### Calculated maximum zone-centre phonon frequencies without LO shift of crystals that contain indium

The table lists the maximum zone-centre phonon frequencies without LO shift of 9 crystals that contain indium, calculated with GFN1-xTB in tblite. The mean atomic mass is not a calculated result but follows from the formula.

| crystal | structure | max. phonon at Γ, no LO shift (cm⁻¹) | mean atomic mass (u) |
|---|---|---|---|
| InB3As2N2 | P3m1 | 869.82 | 41 |
| Al3In2P5 | Imm2 | 391.91 | 47 |
| Al3In2As4N | R3m | 532.86 | 62 |
| Ga2InAsP2 | Imm2 | 343.73 | 65 |
| In3BAs2P2 | Cm | 635.00 | 71 |
| In10SbAsP8 | Pm | 348.99 | 80 |
| In3AsP2 | Cm | 340.64 | 80 |
| In5As2P3 | R3m | 345.29 | 82 |
| In6SbAs3P2 | P3m1 | 338.45 | 91 |

The maximum zone-centre phonon frequency without LO shift ranges from 338.45 cm⁻¹ for In6SbAs3P2 to 869.82 cm⁻¹ for InB3As2N2. Across the table, the mean atomic mass generally falls as the maximum zone-centre phonon frequency without LO shift rises. The tendency does not hold for In3BAs2P2 and Al3In2P5. Although In3BAs2P2 has the higher maximum zone-centre phonon frequency without LO shift, 635.00 cm⁻¹ compared with 391.91 cm⁻¹, its mean atomic mass of 71 u is higher than the 47 u of Al3In2P5. Likewise, In10SbAsP8 has a higher maximum zone-centre phonon frequency without LO shift than Ga2InAsP2 (348.99 cm⁻¹ and 343.73 cm⁻¹, respectively), while the mean atomic mass of In10SbAsP8 (80 u) is higher than that of Ga2InAsP2 (65 u). Ga2InAsP2 and In6SbAs3P2 match closely in maximum zone-centre phonon frequency without LO shift (343.73 cm⁻¹, 338.45 cm⁻¹) but not in mean atomic mass (65 u, 91 u).